# Point defects in crystals that contain oxygen: maximum gap near the Fermi level and distance to the site's neighbours

In this exercise we look at 11 point defects in crystals that contain oxygen. Their maximum gap near the Fermi level and distance to the site's neighbours were calculated with SOGGA, using VASP 6.6.1, and are listed in the table.

```
crystal,crystal structure,defect,max. gap near the Fermi level (eV),mean distance to neighbours (Å)
CaV2O6,C2/m,"Se-doped, cell of 54 atoms",1.69,2.1871
GeO2,P4_2/mnm,"Pt-doped, cell of 24 atoms",1.32,1.9729
Ba2SnO4,I4/mmm,"Bi-doped, cell of 35 atoms",1.76,2.1896
TiO2,P4_2/mnm,"Sn-doped, cell of 24 atoms",1.86,2.0486
SrTiO3,I4/mcm,"Ge-doped, cell of 40 atoms",1.97,1.9081
Zn4GeSnO8,F-43m,"Cd-doped, cell of 28 atoms",0.74,2.2441
MgO2,Pa-3,"B-doped, cell of 48 atoms",2.11,1.2736
CuScO2,P6_3/mmc,"Y-doped, cell of 32 atoms",2.25,2.2176
HfSiO4,I4_1/amd,"Ru-doped, cell of 48 atoms",1.52,2.2017
HfNb3O6,R-3,"Zr-doped, cell of 40 atoms",0.96,2.0971
ZrO2,P2_1/c,"Pt-doped, cell of 24 atoms",2.16,2.1532
```

Of all the crystals listed, Cd-doped Zn4GeSnO8 has the largest distance to the site's neighbours (2.2441 Å) and B-doped MgO2 the smallest (1.2736 Å). In this table, no clear link between the distance to the site's neighbours and the maximum gap near the Fermi level can be seen. Take Cd-doped Zn4GeSnO8 (distance to the site's neighbours 2.2441 Å, maximum gap near the Fermi level 0.74 eV) and Y-doped CuScO2 (distance to the site's neighbours 2.2176 Å, maximum gap near the Fermi level 2.25 eV): nearly the same distance to the site's neighbours, but clearly different maximum gap near the Fermi level.